Young's modulus and density of crystals of space group R3m that contain tellurium

For 12 crystals of space group R3m that contain tellurium, the table gives the Young's modulus and density as calculated with LDA. The calculations were run in SIESTA 5.4.2.

```
crystal    Young's modulus (GPa)  density (g/cm³)
InCdAsTe                   53.71            5.940
BiSbTeSe2                  72.14            7.183
Sb2Te2Se                   75.46            6.481
Sc2Te2Se                   58.45            5.370
Cd2TeSe                    40.08            5.922
WTe2                       89.23            9.992
BiSbTe3                    69.59            7.429
In2TeSe                    42.33            5.906
MoTeS                     104.95            7.048
ScBiTeSe2                  66.64            6.633
Ga2TeSe                    50.01            5.492
ReTeS                      66.73            9.725
```

As a rule, a higher density goes with a higher Young's modulus in this table, with some exceptions. Cd2TeSe and Sc2Te2Se go against this. The density of Cd2TeSe is higher (5.922 g/cm³ against 5.370 g/cm³), but its Young's modulus is lower than that of Sc2Te2Se (40.08 GPa against 58.45 GPa). Of ReTeS and Sb2Te2Se, ReTeS has the higher density, 9.725 g/cm³ to 6.481 g/cm³, and still its Young's modulus (66.73 GPa) is lower than that of Sb2Te2Se (75.46 GPa). So this pair breaks the tendency too. For the 7 crystals that contain selenium, the average density is 6.141 g/cm³. For all the others it is 8.027 g/cm³. WTe2 has the highest density in the table, 9.992 g/cm³, and Sc2Te2Se the lowest, 5.370 g/cm³.